For 11 crystals of space group R-3m, the table gives the elastic constant C12, Poisson's ratio and elastic constant C11 as LDA calculations in VASP yield them.

| crystal | C12 (GPa) | Poisson's ratio | C11 (GPa) |
|---|---|---|---|
| Mg3ZnO4 | 104 | 0.2445 | 351.80 |
| AlAgO2 | 93 | 0.3367 | 326.18 |
| CuScO2 | 80 | 0.3668 | 231.68 |
| AgBiF4 | 80 | 0.3656 | 150.42 |
| Si3Sn | 50 | 0.2541 | 147.88 |
| NaBiF4 | 58 | 0.2939 | 128.17 |
| LiBiF4 | 79 | 0.3392 | 123.64 |
| Sr2NCl | 35 | 0.2555 | 112.76 |
| Sn2SeS | 33 | 0.2712 | 108.68 |
| Pb2SeS | 33 | 0.2718 | 106.53 |
| Ca2PI | 24 | 0.2401 | 83.59 |

The elastic constant C11 and the elastic constant C12 mostly rise together in this table. Si3Sn and LiBiF4 run against this trend: Si3Sn has the higher elastic constant C11 (147.88 GPa against 123.64 GPa), yet its elastic constant C12 is lower, 50 GPa against 79 GPa.